### Point defects in crystals that contain rhenium and their density of states near the Fermi level and maximum shift of a host atom

So far, 10 point defects in crystals that contain rhenium have been calculated with PBE in VASP, and their density of states near the Fermi level and maximum shift of a host atom are listed in the table.

```
crystal     crystal structure                                                               defect  DOS within 0.4 eV of the Fermi level (states/eV per atom)  max. shift of a host atom (Å)
Re2PbO6                  R-3m                                     O interstitial, cell of 28 atoms                                                      0.304                          0.596
TaVRe2O8                 Cmmm                                         Re vacancy, cell of 23 atoms                                                      0.389                          0.274
Na2Re2AsP                P4mm  Re vacancy, +3% biaxial strain in the (001) plane, cell of 23 atoms                                                      0.543                          0.192
TiReGe                  P-62m                                  Ge-on-Ti antisite, cell of 27 atoms                                                      0.371                          0.153
ReWO6                  P4/mmm                           O vacancy (next to 2 Re), cell of 31 atoms                                                      0.268                          0.141
Re3MoTe4S4                R3m                  S vacancy (next to 1 Mo and 2 Re), cell of 23 atoms                                                      0.368                          0.087
ZrRe2                P6_3/mmc                           Re vacancy (site 2 of 2), cell of 35 atoms                                                      0.936                          0.074
ReMo                     R-3m                                         Mo vacancy, cell of 31 atoms                                                      0.995                          0.059
Re                   P6_3/mmc                           Re vacancy (site 1 of 2), cell of 35 atoms                                                      0.819                          0.044
Re2MoO9                  Cmmm                                  Mo-on-Re antisite, cell of 24 atoms                                                      0.217                          0.019
```

For density of states near the Fermi level, the range runs from 0.217 states/eV per atom for the Mo-on-Re antisite in Re2MoO9 up to 0.995 states/eV per atom for the Mo vacancy in ReMo. Across these crystals, density of states near the Fermi level does not follow maximum shift of a host atom in any obvious way. Taking the 4 crystals that contain oxygen separately, their mean density of states near the Fermi level is 0.294 states/eV per atom, and that of the others 0.672 states/eV per atom.